In the table, 12 films that contain sulfur are given with their electron affinity, surface energy, ionisation energy and minimum direct gap, which were obtained from HSE06 calculations in the unnamed plane-wave code.

| crystal | crystal structure | film | electron affinity (eV) | surface energy (J/m²) | ionisation energy (eV) | minimum direct gap (eV) |
|---|---|---|---|---|---|---|
| Ga2In2Te5S(010) | Cm | 4.2 Å | 4.08 | 0.16 | 6.1 | 2.05 |
| Ag2SO3(001) | P2_1/c | 9.4 Å | 2.89 | 0.21 | 6.7 | 4.33 |
| SrS3(100) | Aea2 | 10.1 Å | 2.98 | 0.28 | 5.1 | 2.09 |
| Cd2SeS(110) | I-42d | 4.2 Å | 3.52 | 0.28 | 6.4 | 2.91 |
| Ba2SrS3(010) | Immm | 9.3 Å | 1.68 | 0.34 | 4.9 | 3.22 |
| ScInS2(11-20) | P6_3/mmc | 3.7 Å | 2.99 | 0.40 | 6.1 | 3.10 |
| Mg2CdSeS2(010) | Cmc2_1 | 10.7 Å | 3.41 | 0.47 | 6.8 | 3.37 |
| Mg2ZnSe2S(100) | Cmc2_1 | 12.3 Å | 3.09 | 0.48 | 6.7 | 3.63 |
| Mg2ZnCd2S5(100) | Imm2 | 6.0 Å | 3.41 | 0.53 | 6.6 | 3.15 |
| Sr2ZnCu2S2O2(100) | I4/mmm | 7.9 Å | 2.85 | 0.80 | 4.7 | 1.89 |
| Mg2InCuS4(100) | I-42m | 5.6 Å | 3.44 | 1.03 | 5.5 | 2.42 |
| AlCu2BS4(100) | I-4 | 7.6 Å | 4.08 | 1.11 | 6.2 | 2.29 |

A tendency can be seen for the ionisation energy to be higher in crystals whose minimum direct gap is larger. This does not hold for every pair. Ba2SrS3(010) has a larger minimum direct gap than AlCu2BS4(100) (3.22 eV against 2.29 eV), but a lower ionisation energy (4.9 eV against 6.2 eV).